To get a feel for how such data can be read, we start from a table of 6 point defects in crystals that contain barium. Their maximum gap near the Fermi level and maximum atomic spin moment were calculated with LDA in GPAW. It is important to know that the atomic positions and cell shapes came from an earlier relaxation with PBEsol.

| crystal | crystal structure | defect | max. gap near the Fermi level (eV) | max. spin moment of an atom (μB) |
|---|---|---|---|---|
| BaTiO3 | Amm2 | 25% Cd | 2.470 | 0.0 |
| BaGaBH2O3 | P6_3/m | 25% Ge | 1.525 | 0.1 |
| Ba4Ta2O9 | P6_3/m | Ba vacancy (site 2 of 3), cell of 29 atoms | 3.851 | 0.2 |
| BaSrTi2O6 | I4mm | 16.7% N | 0.477 | 0.3 |
| BaSr2Ti3O9 | P-3m1 | Ti vacancy (site 1 of 2), cell of 29 atoms | 1.897 | 0.4 |
| BaCaGa4O8 | Imm2 | Ga vacancy, cell of 27 atoms | 2.832 | 0.4 |

The maximum atomic spin moment and the maximum gap near the Fermi level do not seem to follow each other in any clear way for the crystals listed.